For 10 crystals that contain nickel, the density and Debye temperature listed in the table are results of calculations carried out with UPET 0.3.1 at the PET-OMat-S level.

```
crystal       structure  density (g/cm³)  elastic Debye temperature (K)
Ni5Pd3Si2Ge6         Pm             7.94                          331.9
MnFeNi6          P4/mmm             8.62                          487.2
Al4Ni3Ru          Im-3m             6.42                          504.6
NiCu             P4/mmm             9.07                          407.6
CoNiCuIr           Pmm2            12.89                          397.5
MnFeNi2          I4/mmm             8.39                          426.3
NiB                Cmcm             7.19                          637.8
Co3Ni2IrRu2        Pmmm            11.80                          451.3
Ni3Cu2AuSn2          Pm            10.62                          244.7
Ti2NiRuSi2         R-3m             5.55                          370.3
```

The highest Debye temperature in the set belongs to NiB (637.8 K), and the lowest to Ni3Cu2AuSn2 (244.7 K). No consistent connection between the density and the Debye temperature emerges from these data. The 3 crystals that contain copper have a mean Debye temperature of 349.9 K, compared with 458.5 K for the remainder.